Mean nearest-neighbour distance and density calculated for crystals of space group R-3

The table lists the mean nearest-neighbour distance and density of 10 crystals of space group R-3, as calculated with CHGNet 0.3.0 in the chgnet package.

| crystal | mean nearest-neighbour distance (Å) | density (g/cm³) |
|---|---|---|
| Li8VO6 | 1.9464 | 2.6 |
| C | 1.5003 | 3.5 |
| LiNbO3 | 1.9608 | 4.2 |
| Mn3SO6 | 1.8568 | 4.4 |
| CuSnF6 | 2.0133 | 4.4 |
| Ca3WO6 | 2.0675 | 4.6 |
| Li2TaSbO6 | 2.0032 | 6.3 |
| La2MnGaO6 | 2.0856 | 6.7 |
| La2ZnNiO6 | 2.0225 | 7.0 |
| HfNiO3 | 2.0467 | 8.2 |

Crystals with a larger mean nearest-neighbour distance tend to have a higher density as well. An exception is formed by Ca3WO6 and La2ZnNiO6: the mean nearest-neighbour distance of Ca3WO6 (2.0675 Å) is larger than that of La2ZnNiO6 (2.0225 Å), yet its density (4.6 g/cm³) is lower than that of La2ZnNiO6 (7.0 g/cm³). The tendency is likewise not followed by La2MnGaO6 and HfNiO3. The larger mean nearest-neighbour distance is found for La2MnGaO6 (2.0856 Å, compared with 2.0467 Å for HfNiO3), while the density of La2MnGaO6, 6.7 g/cm³, is lower than that of HfNiO3, 8.2 g/cm³.